### Crystals that contain oxygen, calculated band gaps

For 15 crystals that contain oxygen, band gaps were calculated with AM05 using SIESTA 5.4.2 and are tabulated below. The structures used here were relaxed with HSE06 in advance. The mean atomic mass requires no calculation, only the formula.

| crystal | structure | mean atomic mass (u) | band gap (eV) |
|---|---|---|---|
| Ba2BiSbO6 | R-3 | 70.1 | 1.863 |
| MgSiO3 | R-3 | 20.1 | 6.195 |
| CuScO2 | R-3m | 35.1 | 2.317 |
| GeO2 | P3_121 | 34.9 | 3.473 |
| Li2MoO4 | spinel | 24.8 | 4.033 |
| YVO4 | I4_1/a | 34.0 | 2.905 |
| CaMoO4 | I4_1/a | 33.3 | 3.471 |
| HfTi3O8 | Immm | 37.5 | 1.987 |
| Ag2MoO4 | spinel | 53.7 | 1.976 |
| AlAgO2 | P6_3/mmc | 41.7 | 1.534 |
| Au2MoO4 | spinel | 79.1 | 0.576 |
| Sr3SiO | Pnma | 61.4 | 0.265 |
| AlCuO2 | R-3m | 30.6 | 1.944 |
| LaZnPO | P4/nmm | 62.8 | 0.712 |
| La2MnCdO6 | R-3 | 54.1 | 1.698 |

On the whole, the band gap is smaller where the mean atomic mass is higher. The trend does not hold for CuScO2 and AlCuO2. CuScO2 has the higher mean atomic mass, 35.1 u against 30.6 u, but its band gap is larger, 2.317 eV against 1.944 eV.

Ba2BiSbO6 and AlAgO2 also depart from the tendency: the mean atomic mass of Ba2BiSbO6 is higher (70.1 u against 41.7 u), but its band gap is larger (1.863 eV against 1.534 eV). The band gap ranges from 0.265 eV for Sr3SiO to 6.195 eV for MgSiO3.

As is usual for AM05, the calculated band gaps fall short of measured ones.